The change in volume per atom, maximum gap near the Fermi level and distance to the site's neighbours of point defects in crystals that contain nitrogen, calculated

The table gives change in volume per atom, maximum gap near the Fermi level and distance to the site's neighbours for 11 point defects in crystals that contain nitrogen, calculated with PBEsol in VASP.

```
crystal     crystal structure                                           defect  change in volume (%)  max. gap near the Fermi level (eV)  mean distance to neighbours (Å)
AlBN2                    C222  12.5% Si, +3% biaxial strain in the (110) plane                 1.847                                 2.5                           1.7732
Si3N4                   I-43d                                          6.25% C                 1.204                                 2.4                           1.8225
MgSiN2                   P3m1                       Cu-doped, cell of 36 atoms                -1.038                                 0.8                           1.9746
ScAlGa2N4               P-42m                                            25% C                 2.915                                 1.6                           2.0318
GaN                  wurtzite                       Hf-doped, cell of 36 atoms                 3.122                                 1.9                           2.0381
ZnSiN2                    R3m                       In-doped, cell of 28 atoms                 3.008                                 0.7                           2.0455
Ga3InN4                Pmn2_1                                         8.33% Sn                 2.800                                 0.7                           2.0793
Si2N2O                 Cmc2_1                                            25% P                 3.061                                 3.2                           2.2020
Ge3N4                   I-43d                        S-doped, cell of 28 atoms                 5.342                                 1.2                           2.2455
Sc2AlIn3N6               P3m1                                         11.1% Hg                 0.783                                 1.0                           2.4175
Sr2BBrN2                 R-3m                        O-doped, cell of 24 atoms                -3.576                                 2.4                           2.9455
```

In this set, the distance to the site's neighbours does not follow the maximum gap near the Fermi level in any clear way. At the top of the range in distance to the site's neighbours stands O-doped Sr2BBrN2, with 2.9455 Å. At the bottom stands AlBN2 with 12.5% Si, with 1.7732 Å.